For this exercise I calculated the band gap and formation energy of 13 crystals of space group R3 that contain sulfur with PBE, running GPAW, and collected the results in the table below. The mean atomic mass in the table is not a result of the calculations. It follows from the formula alone.

\begin{tabular}{lrrr}
\hline
crystal & band gap (eV) & mean atomic mass (u) & formation energy (eV/atom) \\
\hline
Y3Au3Se4S2 & 0.00 & 103 & -1.082 \\
Pd4Se5S3 & 0.00 & 76 & -0.218 \\
Pd4Se3S5 & 0.00 & 69 & -0.207 \\
Pd4SeS7 & 0.00 & 61 & -0.201 \\
Li2NbBiS6 & 0.00 & 51 & -0.604 \\
Fe4TeS7 & 0.15 & 48 & -0.398 \\
NbMn2AlS6 & 0.00 & 42 & -0.770 \\
Ca2NbAlS6 & 1.25 & 39 & -1.377 \\
Sc2AlGaS6 & 1.07 & 38 & -1.298 \\
Na2NbPS6 & 0.53 & 36 & -0.627 \\
Mg2NbAlS6 & 0.94 & 36 & -1.097 \\
NaLiNbPS6 & 0.71 & 35 & -0.648 \\
Li2NbPS6 & 0.91 & 33 & -0.656 \\
\hline
\end{tabular}

- I split the table into the 4 crystals that contain selenium and the remaining ones. Their mean band gaps are 0.00 eV and 0.62 eV.
- A larger band gap tends to come with a lower mean atomic mass here, although the pattern is not strict.
- Not every pair fits. The mean atomic mass of Ca2NbAlS6 is higher than that of NaLiNbPS6 (39 u against 35 u), although the band gap of Ca2NbAlS6 is larger (1.25 eV against 0.71 eV).
- The same happens with Sc2AlGaS6 and Li2NbPS6. Although the band gap of Sc2AlGaS6 is larger than that of Li2NbPS6 (1.07 eV and 0.91 eV), the mean atomic mass of Sc2AlGaS6 is higher: 38 u compared with 33 u.

With PBE, calculated band gaps usually come out smaller than the measured values.